# Change in volume per atom and substitution energy for a set of hafnium-doped crystals

I calculated the change in volume per atom and substitution energy of 11 hafnium-doped crystals with PET-MAD-S 1.6, using UPET 0.3.1, and collected the results in the table below.

| crystal | crystal structure | defect | change in volume (%) | substitution energy (eV) |
|---|---|---|---|---|
| Ti2PtIrSi4 | Pm | Hf-doped, cell of 32 atoms | 0.97 | 0.275 |
| LaTe | rock salt | Hf-doped, cell of 32 atoms | -1.85 | 3.347 |
| TiTaAl2 | Pmmm | Hf-doped, cell of 32 atoms | 0.81 | -0.214 |
| ScCo3B2 | P6/mmm | Hf-doped, cell of 36 atoms | 0.11 | -0.170 |
| NbC | rock salt | Hf-doped, cell of 32 atoms | 0.03 | -1.197 |
| Zr5Te4 | I4/m | Hf-doped, cell of 27 atoms | -0.38 | 0.477 |
| Ti | Cmmm | Hf-doped, +3% biaxial strain in the (10-10) plane, cell of 36 atoms | 0.49 | 0.018 |
| TiAl | P4/mmm | Hf-doped, cell of 32 atoms | 0.94 | 0.268 |
| ZrMo2 | cubic Laves | Hf-doped, cell of 24 atoms | -0.62 | -0.054 |
| Zr3NbC4 | R-3m | Hf-doped, cell of 32 atoms | 0.77 | -0.908 |
| Ta2NbWMo2 | Cmm2 | Hf-doped, cell of 24 atoms | 0.60 | 0.183 |

I could not find a clear link between the change in volume per atom and the substitution energy in these data.

Defect energies in this data set refer to neutral defects, with atoms exchanged with the pure elements.